## Volume per atom and formation energy for crystals that contain bismuth

Below are the volume per atom and formation energy of 12 crystals that contain bismuth. These were computed, not measured. We used PBEsol as run in GPAW. We did not calculate the mean atomic mass. We read it off the chemical formula.

```
crystal               volume per atom (Å³)  formation energy (eV/atom)  mean atomic mass (u)
Ge2BiSbTe5 (Cm)                      30.46                       −0.08                 123.8
Sc2PdPtBi2 (R3m)                     22.15                       −0.92                 134.9
GaBi (P4/nmm)                        25.64                        0.03                 139.4
ScBiSeO2 (Cmcm)                      16.59                       −1.95                  73.0
Al2In2BiSbAs2 (Pmm2)                 29.02                       −0.12                  95.5
HgBi2 (Fmmm)                         29.42                        0.04                 206.2
AlBiSe3 (R-3c)                       23.09                       −0.41                  94.6
Pb2BiAsO6 (P4/mmm)                   14.25                       −0.97                  79.4
AlIn2Bi2P (I-4m2)                    31.24                        0.02                 117.6
SrTaPbBiO6 (Amm2)                    16.53                       −2.05                  78.1
BiAs (R3m)                           27.15                       −0.02                 142.0
Bi2O3 (P-42_1c)                      16.75                       −1.23                  93.2
```

AlIn2Bi2P had the largest volume per atom in the table, 31.24 Å³. Pb2BiAsO6 had the smallest, 14.25 Å³. Formation energy and volume per atom tended to rise together. A higher formation energy usually came with a larger volume per atom. GaBi went against this. Its formation energy was higher than that of Ge2BiSbTe5 (0.03 eV/atom against −0.08 eV/atom). Yet its volume per atom was smaller: 25.64 Å³ against 30.46 Å³.